Volume per atom and Fermi velocity calculated for crystals of the CsCl type

The table below lists the volume per atom and Fermi velocity of 11 crystals of the CsCl type. All values were calculated with r2SCAN in the unnamed code.

| crystal | volume per atom (Å³) | mean Fermi velocity (×10⁵ m/s) |
|---|---|---|
| CaLi | 32.111 | 6.2 |
| InSb | 26.949 | 12.0 |
| PbSe | 26.680 | 4.3 |
| ZnCd | 18.307 | 14.8 |
| NbMo | 16.680 | 8.7 |
| NbV | 15.710 | 4.1 |
| TiMo | 15.674 | 4.2 |
| FePt | 14.194 | 3.6 |
| NiW | 13.196 | 3.1 |
| VCu | 12.630 | 2.2 |
| MnCo | 11.468 | 3.6 |

Crystals with a higher Fermi velocity tended to have a larger volume per atom as well. ZnCd and CaLi went against this. With 14.8 ×10⁵ m/s, ZnCd had a higher Fermi velocity than CaLi, which had 6.2 ×10⁵ m/s. Even so, the volume per atom of ZnCd, 18.307 Å³, was smaller than that of CaLi, 32.111 Å³. The highest Fermi velocity in the table was found for ZnCd, at 14.8 ×10⁵ m/s, while the lowest Fermi velocity was that of VCu, at 2.2 ×10⁵ m/s.